This entry lists 8 films with (10-10) faces together with their electron affinity, band gap and ionisation energy, which I obtained from SCAN calculations in VASP. Before these calculations I relaxed the structures with PBEsol.

```
crystal             crystal structure                     film  electron affinity (eV)  band gap (eV)  ionisation energy (eV)
AlSb(10-10)                  wurtzite                   15.1 Å                     3.8           1.16                     5.0
Al6SbAs5(10-10)                  P31m                   12.2 Å                     3.8           1.63                     5.5
CdPbS2(10-10)                    R-3m                    4.6 Å                     3.8           1.56                     5.4
AlAs(10-10)                  wurtzite                    6.9 Å                     3.8           1.83                     5.6
SiGe(10-10)                  wurtzite         10.2 Å, H-capped                     3.6           1.05                     4.6
Al5InSeC3S2(10-10)                  –  10 Å, In at the surface                     3.5           1.14                     4.7
AlN(10-10)                   wurtzite                    5.4 Å                     2.9           3.02                     5.9
LiIO3(10-10)                     P6_3                    4.7 Å                     1.7           4.80                     6.5
```

There is no exception here: the ionisation energy and the band gap put the crystals in the same order. The largest band gap here belongs to LiIO3(10-10), at 4.80 eV. At the other end is SiGe(10-10), with 1.05 eV.